Calculated mean nearest-neighbour distance, net spin moment per atom, density of states near the Fermi level and work function of films with (0001) faces

Calculations with LDA in SIESTA yielded the mean nearest-neighbour distance, net spin moment per atom, density of states near the Fermi level and work function of 7 films with (0001) faces, which are listed below.

| crystal | crystal structure | film | mean nearest-neighbour distance (Å) | net moment per atom (μB) | DOS within 0.2 eV of the Fermi level (states/eV per atom) | work function (eV) |
|---|---|---|---|---|---|---|
| Co2Cu5(0001) | – | 14 Å, Co at the surface | 2.461 | 0.460 | 0.8 | 5.278 |
| Co3Pd2(0001) | – | 10 Å, Pd at the surface | 2.421 | 1.069 | 1.1 | 5.413 |
| Co3Cu2(0001) | – | 10 Å, Cu at the surface | 2.414 | 0.885 | 0.9 | 5.182 |
| CoNi2(0001) | CdI2 type | 18.0 Å | 2.399 | 0.956 | 1.2 | 5.000 |
| Co3Ni2(0001) | – | 10 Å, Ni at the surface | 2.382 | 1.202 | 1.2 | 4.977 |
| Co(0001) | – | 10 Å, Co at the surface | 2.368 | 1.571 | 1.0 | 5.005 |
| Mg3Ni2O5(0001) | – | 11 Å, Ni at the surface | 2.019 | 0.362 | 0.6 | 5.237 |

- In general, a larger net spin moment per atom is accompanied by a higher density of states near the Fermi level.
- An exception is Co(0001): its net spin moment per atom (1.571 μB) is larger than that of CoNi2(0001) (0.956 μB), yet its density of states near the Fermi level (1.0 states/eV per atom) is lower than that of CoNi2(0001) (1.2 states/eV per atom).
- The net spin moment per atom is largest for Co(0001) (1.571 μB) and smallest for Mg3Ni2O5(0001) (0.362 μB).